GPAW calculations with PBEsol give the band gap and effective hole mass of the 8 crystals that contain lead listed here. The calculations use structures previously relaxed with PBE. The mean atomic mass requires no calculation beyond the formula.

```
crystal,structure,mean atomic mass (u),band gap (eV),hole mass (mₑ)
CaPb2Cl6,I4/mmm,74.13,2.21,2.27
TiSnPb2O6,I4mm,67.70,2.09,0.70
ScNbPb2O6,Amm2,64.83,2.76,0.61
GePb2SeS2,P3m1,105.02,0.45,0.18
CsLiPb2Cl6,P4/mmm,76.70,2.07,0.22
CaTi2PbO6,P4mm,43.90,1.71,0.52
GeSnPb2Cl8,Pm,74.11,2.78,2.33
SiPbC2,P-4m2,64.83,0.91,0.25
```

Effective hole mass and band gap tend to increase together across the table. The trend does not hold for CaPb2Cl6 and ScNbPb2O6: with a larger effective hole mass (2.27 mₑ against 0.61 mₑ), CaPb2Cl6 has a smaller band gap (2.21 eV against 2.76 eV). The band gap is largest for GeSnPb2Cl8, at 2.78 eV, and smallest for GePb2SeS2, at 0.45 eV. A mean band gap of 2.35 eV holds for the 3 crystals that contain chlorine, compared with 1.58 eV for the others.